## Computed distance to the site's neighbours and change in volume per atom across a set of point defects in crystals that contain indium

All values of distance to the site's neighbours and change in volume per atom in this table come from PBE calculations performed with VASP on 13 point defects in crystals that contain indium.

```json
[
  {"crystal": "AlGa2In3N6", "crystal structure": "Cm", "defect": "C-doped, cell of 36 atoms", "mean distance to neighbours (Å)": 2.05, "change in volume (%)": 0.6},
  {"crystal": "GaIn5N6", "crystal structure": "P3m1", "defect": "16.7% O", "mean distance to neighbours (Å)": 2.23, "change in volume (%)": 1.7},
  {"crystal": "Sc4InN5", "crystal structure": "R-3m", "defect": "6.25% Zr", "mean distance to neighbours (Å)": 2.24, "change in volume (%)": 0.2},
  {"crystal": "In4PN3", "crystal structure": "P-43m", "defect": "Ge-doped, cell of 32 atoms", "mean distance to neighbours (Å)": 2.51, "change in volume (%)": 1.1},
  {"crystal": "Sc2InN3", "crystal structure": "I4/mmm", "defect": "Si-doped, cell of 30 atoms", "mean distance to neighbours (Å)": 2.52, "change in volume (%)": 5.8},
  {"crystal": "GaInSb2", "crystal structure": "P3m1", "defect": "25% Si", "mean distance to neighbours (Å)": 2.57, "change in volume (%)": -7.6},
  {"crystal": "Ga2In4As4PN", "crystal structure": "C222", "defect": "12.5% S", "mean distance to neighbours (Å)": 2.59, "change in volume (%)": 0.1},
  {"crystal": "In2SbAs", "crystal structure": "P-4m2", "defect": "Al-doped, cell of 32 atoms", "mean distance to neighbours (Å)": 2.62, "change in volume (%)": -1.3},
  {"crystal": "In2BAs2P", "crystal structure": "I-4m2", "defect": "Ge-doped, cell of 30 atoms", "mean distance to neighbours (Å)": 2.69, "change in volume (%)": 3.7},
  {"crystal": "Ga3InSb4", "crystal structure": "Cm", "defect": "Cd-doped, cell of 32 atoms", "mean distance to neighbours (Å)": 2.79, "change in volume (%)": -0.5},
  {"crystal": "AlGa2InSb4", "crystal structure": "Pm", "defect": "25% Te", "mean distance to neighbours (Å)": 2.85, "change in volume (%)": 4.6},
  {"crystal": "AlIn2Sb3", "crystal structure": "I-4m2", "defect": "Te-doped, cell of 30 atoms", "mean distance to neighbours (Å)": 2.97, "change in volume (%)": 1.1},
  {"crystal": "In2Ag", "crystal structure": "I4/mcm", "defect": "25% Cd", "mean distance to neighbours (Å)": 3.40, "change in volume (%)": -1.6}
]
```

With 3.40 Å, In2Ag with 25% Cd shows the largest distance to the site's neighbours in the table, while the smallest distance to the site's neighbours, 2.05 Å, belongs to C-doped AlGa2In3N6. For these entries, knowing the change in volume per atom does not allow the distance to the site's neighbours to be judged in any clear way. On average, crystals that contain nitrogen (6 of them) show a distance to the site's neighbours of 2.36 Å, and the others one of 2.84 Å.